## Poisson's ratio, volume per atom and elastic constant C44 of crystals of space group I-4m2

For 21 crystals of space group I-4m2, I ran PET-OMAD-S calculations in UPET and collected the Poisson's ratio, volume per atom and elastic constant C44 in the table below.

| crystal | Poisson's ratio | volume per atom (Å³) | C44 (GPa) |
|---|---|---|---|
| Si2GeSnC2 | 0.26 | 15.253 | 94.0 |
| TiMoC | 0.30 | 12.561 | 75.1 |
| Si5Ge3C2 | 0.26 | 16.080 | 75.0 |
| SrZnPdSi2 | 0.26 | 18.040 | 68.0 |
| GeSn3C2 | 0.29 | 19.511 | 62.9 |
| TiNiRuSi2 | 0.35 | 13.709 | 60.5 |
| AlGa2P3 | 0.27 | 20.228 | 57.1 |
| AlIn2As2N | 0.30 | 21.693 | 44.2 |
| In3P2N | 0.31 | 21.692 | 43.0 |
| Al3SbAs2 | 0.27 | 24.861 | 42.7 |
| Al3Sb2As | 0.27 | 26.945 | 39.0 |
| Ga3BiAs2 | 0.28 | 25.459 | 37.4 |
| In3As2P | 0.29 | 27.272 | 35.8 |
| Be2HgTe2Se | 0.29 | 23.859 | 35.1 |
| GaIn4As5 | 0.29 | 27.127 | 34.5 |
| Mg2Zn2CdS5 | 0.35 | 21.570 | 29.9 |
| MgZn2Se2S | 0.33 | 22.420 | 27.4 |
| Ge2SnPb2C | 0.32 | 25.843 | 24.9 |
| Cd5TeSe4 | 0.37 | 29.303 | 20.6 |
| Mg5Se4S | 0.37 | 25.384 | 19.2 |
| Sc2SnTe4 | 0.25 | 29.892 | 16.6 |

The volume per atom and the elastic constant C44 tend to move in opposite directions in this table. The trend breaks for Al3Sb2As and MgZn2Se2S. Although Al3Sb2As has the larger volume per atom of the two (26.945 Å³ and 22.420 Å³), its elastic constant C44 is higher, at 39.0 GPa against 27.4 GPa. Of these crystals, 4 contain silicon. Their mean volume per atom is 15.770 Å³, while the others have a mean of 23.860 Å³.